**Crystals of three elements: density of states near the Fermi level and density**

For 9 crystals of three elements, the density of states near the Fermi level and density were calculated with SOGGA11 using VASP 6.6.1, and the results are collected in the following table.

| crystal | DOS within 0.2 eV of the Fermi level (states/eV per atom) | density (g/cm³) |
|---|---|---|
| Ti3SbO2 (P-3m1) | 0.92 | 6.2 |
| V2GeC (P6_3/mmc) | 0.73 | 6.2 |
| Ti3MoN4 (P-6m2) | 0.70 | 6.3 |
| V2GaC (P6_3/mmc) | 0.64 | 6.1 |
| Al2RuMo5 (P-4m2) | 0.59 | 8.8 |
| VAl2Mo5 (P-4m2) | 0.38 | 8.1 |
| V3MoN4 (P-6m2) | 0.34 | 7.1 |
| CoPtO2 (R-3m) | 0.17 | 11.7 |
| Lu2BiP (P4/nmm) | 0.14 | 8.3 |

A higher density usually goes together with a lower density of states near the Fermi level in this table. The comparison of Al2RuMo5 with V3MoN4 runs against this pattern. Although Al2RuMo5 has a higher density (8.8 g/cm³ versus 7.1 g/cm³), its density of states near the Fermi level of 0.59 states/eV per atom is higher than that of V3MoN4 (0.34 states/eV per atom). Among the crystals in the table, Ti3SbO2 has the highest density of states near the Fermi level, at 0.92 states/eV per atom, and Lu2BiP the lowest, at 0.14 states/eV per atom.